We calculated the elastic constant C11, elastic constant C33, elastic constant C44 and minimum optical phonon frequency of 8 crystals of space group P3m1 with PET-OMat-S+D3(BJ), using UPET, and list them in the following table.

| crystal | C11 (GPa) | C33 (GPa) | C44 (GPa) | min. optical phonon at Γ (cm⁻¹) |
|---|---|---|---|---|
| Pt4SeS7 | 206 | 51.1 | 42 | 114.7 |
| ZnBeTeSe | 108 | 136.9 | 25 | 55.2 |
| GaInS2 | 90 | 43.0 | 11 | 18.5 |
| Ga8TeSe7 | 86 | 38.1 | 9 | 12.2 |
| CaMg2BiAs | 84 | 69.7 | 34 | 82.0 |
| Zn3HgSe4 | 84 | 110.5 | 20 | 24.6 |
| Ga7InTe3Se5 | 75 | 37.5 | 9 | 12.5 |
| AlGa2In3Sb6 | 72 | 89.1 | 17 | 19.1 |

The minimum optical phonon frequency is usually higher where the elastic constant C44 is higher.